**Distance to the site's neighbours and density of states near the Fermi level for point defects in crystals that contain copper**

Using PBE as implemented in VASP, the distance to the site's neighbours and density of states near the Fermi level were calculated for 11 point defects in crystals that contain copper. The results are shown below.

| crystal | crystal structure | defect | mean distance to neighbours (Å) | DOS within 0.4 eV of the Fermi level (states/eV per atom) |
|---|---|---|---|---|
| AlCuPt2 | P4/mmm | 25% Ag | 2.78 | 0.220 |
| Cu3Ag3Sn2 | Pmm2 | 16.7% Au | 2.93 | 0.276 |
| Mg6CuSn | Amm2 | 16.7% In | 3.15 | 0.383 |
| TiZnNiCu | P4mm | 12.5% Fe | 2.75 | 0.762 |
| InCuPt2 | P4/mmm | 25% Sn | 2.82 | 0.266 |
| MgCu2 | cubic Laves | Zn-doped, cell of 24 atoms | 2.50 | 0.382 |
| CuO | P4_2/mmc | 25% N | 1.92 | 0.459 |
| LuInCu2 | Heusler | 12.5% Ag | 2.92 | 0.365 |
| CuSnO2 | – | 11.1% Ga, sheet | 1.91 | 0.234 |
| Be2Cu | cubic Laves | 12.5% Pd | 2.54 | 0.172 |
| CuS2 | Pa-3 | 12.5% Te | 2.40 | 0.520 |

Of the crystals in the table, TiZnNiCu with 12.5% Fe has the highest density of states near the Fermi level, 0.762 states/eV per atom, and Be2Cu with 12.5% Pd the lowest, 0.172 states/eV per atom. In this table, the distance to the site's neighbours and the density of states near the Fermi level show no clear relation. With distances to the site's neighbours of 2.78 Å and 2.75 Å, AlCuPt2 with 25% Ag and TiZnNiCu with 12.5% Fe are close in distance to the site's neighbours, but their densities of states near the Fermi level (0.220 states/eV per atom and 0.762 states/eV per atom) are not.